Calculated volume per atom, density, lattice parameter c and band gap of crystals of space group P-31m

This entry collects calculated values of the volume per atom, density, lattice parameter c and band gap for 15 crystals of space group P-31m. All calculations were carried out in SIESTA 5.4.2 at the LDA level.

<table>
<tr><th>crystal</th><th>volume per atom (Å³)</th><th>density (g/cm³)</th><th>c (Å)</th><th>band gap (eV)</th></tr>
<tr><td>V2N</td><td>10.03</td><td>6.394</td><td>4.47</td><td>0.000</td></tr>
<tr><td>W2C</td><td>12.18</td><td>17.253</td><td>4.71</td><td>0.000</td></tr>
<tr><td>Nb2N</td><td>13.04</td><td>8.482</td><td>4.93</td><td>0.000</td></tr>
<tr><td>Cr2N</td><td>9.19</td><td>7.107</td><td>4.34</td><td>0.000</td></tr>
<tr><td>Ta2N</td><td>12.83</td><td>16.214</td><td>4.89</td><td>0.000</td></tr>
<tr><td>SrRu2O6</td><td>12.97</td><td>5.488</td><td>4.92</td><td>0.000</td></tr>
<tr><td>GeSn2Se6</td><td>24.13</td><td>5.994</td><td>5.84</td><td>0.000</td></tr>
<tr><td>ZrHf2Se6</td><td>23.23</td><td>7.323</td><td>5.94</td><td>0.000</td></tr>
<tr><td>HgAs2O6</td><td>11.43</td><td>7.207</td><td>4.91</td><td>0.810</td></tr>
<tr><td>PbSb2O6</td><td>14.61</td><td>6.902</td><td>5.26</td><td>1.664</td></tr>
<tr><td>CdAs2O6</td><td>10.99</td><td>6.016</td><td>4.77</td><td>1.875</td></tr>
<tr><td>PbAs2O6</td><td>12.73</td><td>6.567</td><td>5.42</td><td>1.968</td></tr>
<tr><td>SrSb2O6</td><td>14.41</td><td>5.467</td><td>5.27</td><td>2.597</td></tr>
<tr><td>BaSb2O6</td><td>15.64</td><td>5.625</td><td>5.65</td><td>2.724</td></tr>
<tr><td>SrAs2O6</td><td>12.42</td><td>4.954</td><td>5.35</td><td>3.241</td></tr>
</table>

At the upper end of the volume per atom values stands GeSn2Se6, with 24.13 Å³. At the lower end stands Cr2N, with 9.19 Å³. A tendency can be seen for the lattice parameter c to be larger in those crystals whose volume per atom is larger.

The tendency does not hold for Nb2N and PbAs2O6. With a volume per atom of 13.04 Å³, Nb2N exceeds PbAs2O6 (12.73 Å³) in this respect, but its lattice parameter c of 4.93 Å is smaller than that of PbAs2O6, which is 5.42 Å. SrRu2O6 is a further exception when compared with SrAs2O6. Its volume per atom is larger (12.97 Å³, compared with 12.42 Å³ for SrAs2O6), whereas its lattice parameter c is smaller (4.92 Å, compared with 5.35 Å). Going down the group in the series V2N 10.03 Å³, Nb2N 13.04 Å³, Ta2N 12.83 Å³, the volume per atom neither rises nor falls consistently.